Films with (001) faces compared by ionisation energy and minimum direct gap

The table lists ionisation energy and minimum direct gap for 8 films with (001) faces, all computed with PBEsol in GPAW 26.7.0.

| crystal | crystal structure | film | ionisation energy (eV) | minimum direct gap (eV) |
|---|---|---|---|---|
| KSbO2(001) | C2/c | 11.5 Å | 4.47 | 1.819 |
| BaCl2(001) | Pnma | 9.4 Å | 6.85 | 5.290 |
| Ge(001) | P4_32_12 | 8.8 Å, H-capped | 5.11 | 1.450 |
| SrZrO3(001) | Pnma | 5.8 Å | 5.41 | 3.430 |
| Al2O3(001) | C2/m | 21.9 Å | 6.65 | 2.823 |
| Ba2PbSe3(001) | – | 9 Å, Ba at the surface | 3.75 | 1.204 |
| Ba2Ca3Cl10(001) | – | 10 Å, Ba at the surface | 5.36 | 4.194 |
| RbBr(001) | rock salt | 17.0 Å | 5.87 | 4.241 |

Crystals with a higher ionisation energy mostly have a larger minimum direct gap too. An exception: Al2O3(001) has a higher ionisation energy than Ba2Ca3Cl10(001) (6.65 eV, 5.36 eV), and still its minimum direct gap is smaller (2.823 eV, 4.194 eV). The ionisation energy ranges from 3.75 eV for Ba2PbSe3(001) to 6.85 eV for BaCl2(001).